# Work function, band gap and surface energy in a set of films with (11-20) faces

The table below lists the work function, band gap and surface energy of 14 films with (11-20) faces, and every value in it was calculated with PBEsol in Quantum ESPRESSO.

```
crystal,crystal structure,film,work function (eV),band gap (eV),surface energy (J/m²)
TiTaC2(11-20),R-3m,9.3 Å,4.1,0.00,3.9
TiVCN(11-20),R3m,4.4 Å,4.0,0.00,3.2
TiTaCN(11-20),R3m,9.2 Å,3.7,0.00,3.2
HfWC(11-20),P3m1,4.6 Å,3.6,0.00,3.1
TaNbCN(11-20),R3m,7.8 Å,4.0,0.00,3.1
CoNi(11-20),R-3m,4.9 Å,4.5,0.00,2.8
Ti2Pt2SiGe(11-20),R3m,6.2 Å,4.3,0.00,2.2
TaSiC2(11-20),P6_3mc,8.0 Å,4.0,0.00,2.1
PtTeSe(11-20),P3m1,7.8 Å,5.1,0.00,1.0
NiGe(11-20),R-3m,8.4 Å,4.7,0.00,1.0
RhTe2(11-20),CdI2 type,9.8 Å,4.9,0.00,0.9
Pb5TeSe4(11-20),R-3m,6.5 Å,4.4,0.00,0.6
NiTe(11-20),NiAs type,4.0 Å,4.4,0.00,0.5
MnCdTe2(11-20),P-3m1,6.2 Å,4.8,0.00,0.4
```

As a rule of thumb for this table, a higher surface energy mostly comes with a smaller work function, even if not every pair of crystals follows it. We should not expect the rule to hold for every pair. For TiTaC2(11-20) and HfWC(11-20), the surface energy values are 3.9 J/m² and 3.1 J/m², so TiTaC2(11-20) has the higher one, but the work function values are 4.1 eV and 3.6 eV, and the work function of TiTaC2(11-20) is larger. Averaged over the 5 crystals that contain tellurium, the surface energy is 0.7 J/m². For all the other crystals, the average is 2.7 J/m². Reading down the column, we find that the surface energy is highest for TiTaC2(11-20), at 3.9 J/m², and lowest for MnCdTe2(11-20), at 0.4 J/m².